Crystals of space group P2_1/m that contain sulfur: density, lattice parameter b, volume per atom and band gap

For this table I ran GPAW 26.7.0 with PBE+D3(BJ) on 15 crystals of space group P2_1/m that contain sulfur and took their density, lattice parameter b, volume per atom and band gap from the output.

```
crystal,density (g/cm³),b (Å),volume per atom (Å³),band gap (eV)
PtSeS,9.15,3.68,18.52,0.0
HfTeS2,7.00,3.71,21.96,0.0
HfSeS,6.96,3.66,23.03,0.5
Mo2TeSe2S,6.84,3.30,20.62,0.8
Mo2Se3S,6.67,3.24,19.12,0.7
Mo2TeS3,6.02,3.23,19.10,0.4
In2SeS,5.79,4.05,24.42,0.7
Mo2SeS3,5.67,3.18,17.90,0.7
Sn2SeS3,4.92,3.71,23.19,0.8
GeSeS,4.90,3.51,20.76,0.0
ZrSeS,4.85,3.68,23.09,0.3
Ga2SeS,4.65,3.74,22.34,0.9
TiSeS,4.55,3.42,19.32,0.0
SiGeSe2S2,4.43,3.40,20.16,0.0
Al2SeS,2.97,3.67,23.04,1.5
```

In2SeS comes out on top in volume per atom at 24.42 Å³, while Mo2SeS3 sits at the bottom with 17.90 Å³. There is a loose tendency for crystals with a larger volume per atom to have a larger lattice parameter b too. I'd point out Mo2TeSe2S and PtSeS as a counterexample. Mo2TeSe2S has a volume per atom of 20.62 Å³ and PtSeS one of 18.52 Å³, while their lattice parameters b are 3.30 Å and 3.68 Å, so the lattice parameter b of Mo2TeSe2S is smaller. Split by whether they contain molybdenum, the crystals give mean volumes per atom of 19.19 Å³ (those 4) and 21.80 Å³ (the rest). In TiSeS 19.32 Å³, ZrSeS 23.09 Å³, HfSeS 23.03 Å³, the volume per atom neither rises nor falls all the way down the group.